The following table summarizes calculated basal-plane phonon-limited resistivity at 300 K, volume per atom and c-axis Drude plasma energy for 7 crystals of three elements. The calculations employed PBEsol as implemented in the unnamed code.

| crystal | basal-plane phonon-limited resistivity at 300 K (μΩ cm) | volume per atom (Å³) | c-axis Drude plasma energy (eV) |
|---|---|---|---|
| Ta3MoN2 (P3m1) | 35.4 | 12.9 | 5.216 |
| BaRu2As2 (I4/mmm) | 24.7 | 20.7 | 2.630 |
| CaSi2Ge2 (P-3m1) | 16.3 | 20.7 | 3.411 |
| Hf2PC (R-3m) | 15.0 | 14.7 | 3.540 |
| Al3Ni2Pt (P4/mmm) | 10.7 | 12.6 | 6.268 |
| TaAl2Ru3 (P4/mmm) | 8.7 | 14.0 | 4.728 |
| NiCuSn2 (P-3m1) | 5.6 | 17.4 | 5.857 |

A higher c-axis Drude plasma energy is, for the most part, accompanied by a smaller volume per atom. One departure from the trend concerns NiCuSn2 and TaAl2Ru3: the c-axis Drude plasma energy of NiCuSn2 is higher (5.857 eV versus 4.728 eV), yet its volume per atom (17.4 Å³) is larger than that of TaAl2Ru3 (14.0 Å³).